Arsenic-doped crystals that contain tin: substitution energy and distance to the site's neighbours

The table lists substitution energy and distance to the site's neighbours for 11 arsenic-doped crystals that contain tin, calculated with PET-MAD-S 1.6 in UPET 0.3.1.

| crystal | crystal structure | defect | substitution energy (eV) | mean distance to neighbours (Å) |
|---|---|---|---|---|
| TiSn3Se2S6 | Cm | As-doped, cell of 24 atoms | 2.044 | 2.6857 |
| GaPt6Sn | P4/mmm | As-doped, cell of 32 atoms | 1.331 | 2.8178 |
| Sn2Pb5Se3S4 | C2 | As-doped, cell of 28 atoms | 1.078 | 2.9483 |
| CdSn2Te2Se | P3m1 | As-doped, cell of 24 atoms | 1.020 | 2.8992 |
| AuSn | Cmcm | As-doped, −1.5% biaxial strain in the (11-20) plane, cell of 32 atoms | 0.583 | 2.8066 |
| Si3Ge6Sn | Cm | As-doped, cell of 30 atoms | 0.363 | 2.4880 |
| Si4Ge5Sn | Imm2 | As-doped, cell of 30 atoms | 0.313 | 2.4613 |
| SiSn2 | Imma | As-doped, cell of 30 atoms | -0.083 | 2.7026 |
| SiGeSn | P3m1 | As-doped, cell of 24 atoms | -0.099 | 2.6226 |
| Mg6HgSn | P4/mmm | As-doped, cell of 32 atoms | -0.181 | 3.1080 |
| LaNiAuSn2 | Cmme | As-doped, cell of 30 atoms | -0.373 | 2.6510 |

No clear link between the substitution energy and the distance to the site's neighbours appears here. The 3 crystals that contain selenium have a mean substitution energy of 1.381 eV, the others one of 0.232 eV.

All defects are neutral. Their energies refer to exchange of atoms with the pure elements.